For this table I ran SIESTA 5.4.2 with PBE on 9 films that contain bismuth and took their electron affinity, ionisation energy and band gap from the output. I should mention that the geometries were relaxed beforehand with PBEsol.

| crystal | crystal structure | film | electron affinity (eV) | ionisation energy (eV) | band gap (eV) |
|---|---|---|---|---|---|
| Li2NbBiO6(11-20) | R-3 | 5.2 Å | 5.4 | 6.55 | 1.162 |
| BiVO4(001) | I4_1/a | 11.6 Å | 4.8 | 6.99 | 2.147 |
| BiSb(11-20) | R3m | 8.9 Å | 4.1 | 4.22 | 0.167 |
| Al2Ga4BiSbP4(11-20) | – | 8 Å, Bi at the surface | 3.8 | 4.63 | 0.874 |
| Bi2SeO2(101) | I4/mmm | 3.7 Å | 3.3 | 4.96 | 1.658 |
| K2BiSbTe4(010) | C2/m | 11.2 Å | 3.2 | 4.11 | 0.932 |
| Mg4GaBi(11-20) | R-3m | 4.7 Å | 3.0 | 3.34 | 0.304 |
| Y2PdPtBi2(11-20) | R3m | 4.7 Å | 2.9 | 3.23 | 0.291 |
| Ba2Bi2Se3O2(010) | C2/m | 4.2 Å | 2.4 | 4.81 | 2.416 |

As far as I can see, ionisation energy and band gap tend to rise together here. One case that goes against this is Li2NbBiO6(11-20) and Ba2Bi2Se3O2(010): Li2NbBiO6(11-20) has the higher ionisation energy of the two (6.55 eV against 4.81 eV), yet its band gap of 1.162 eV is smaller than the 2.416 eV of Ba2Bi2Se3O2(010). The spread in band gap is set by Ba2Bi2Se3O2(010), at 2.416 eV, and BiSb(11-20), at 0.167 eV. Split by whether they contain oxygen, the crystals give mean band gaps of 1.846 eV (those 4) and 0.514 eV (the rest).